Crystals that contain cobalt: degree of spin polarisation near the Fermi level, maximum atomic spin moment and Fermi velocity

We calculated degree of spin polarisation near the Fermi level, maximum atomic spin moment and Fermi velocity for 16 crystals that contain cobalt with WC, running FLEUR MaX-R8.1. The values follow. Structures come from an earlier relaxation with PBEsol.

| crystal | degree of spin polarisation (%) | max. spin moment of an atom (μB) | mean Fermi velocity (×10⁵ m/s) |
|---|---|---|---|
| Al2CoCu (P4/mmm) | 2.52 | 0.3 | 4.6 |
| Ti2CoMo (P4/mmm) | 4.60 | 0.3 | 2.8 |
| VCo2 (Immm) | 36.18 | 0.8 | 2.4 |
| TiCo3 (Cu3Au type) | 34.91 | 0.9 | 2.3 |
| AlCoRh (P3m1) | 35.60 | 1.0 | 3.0 |
| CoRu (P4/nmm) | 12.00 | 1.2 | 3.8 |
| AlCo (P3m1) | 41.54 | 1.2 | 2.4 |
| CoCu (P4/nmm) | 59.81 | 1.5 | 3.4 |
| CoCu3 (P-6m2) | 44.58 | 1.5 | 4.4 |
| CoCu2 (I4/mmm) | 59.91 | 1.6 | 3.6 |
| Co2PtRh (P2/m) | 56.85 | 1.9 | 2.4 |
| MnFeCo (I4mm) | 30.74 | 2.2 | 2.8 |
| MnCo (CsCl type) | 80.99 | 2.7 | 3.3 |
| Fe2CoPd (P3m1) | 64.97 | 2.7 | 2.4 |
| MnCoRuSi (F-43m) | 98.71 | 2.8 | 1.8 |
| MnCo2Si (Heusler) | 98.42 | 2.9 | 5.1 |

For the 4 crystals that contain manganese, the maximum atomic spin moment averages 2.6 μB. The remaining crystals average 1.2 μB. As a rule, though not in every case, the crystals with a larger maximum atomic spin moment also have a higher degree of spin polarisation near the Fermi level.

MnFeCo and AlCo go against this tendency. The maximum atomic spin moment of MnFeCo is 2.2 μB and that of AlCo is 1.2 μB, but the degree of spin polarisation near the Fermi level of MnFeCo, 30.74 %, is lower than that of AlCo, 41.54 %. CoRu and VCo2 are also an exception: CoRu has the larger maximum atomic spin moment (1.2 μB against 0.8 μB), yet its degree of spin polarisation near the Fermi level is lower (12.00 % against 36.18 %).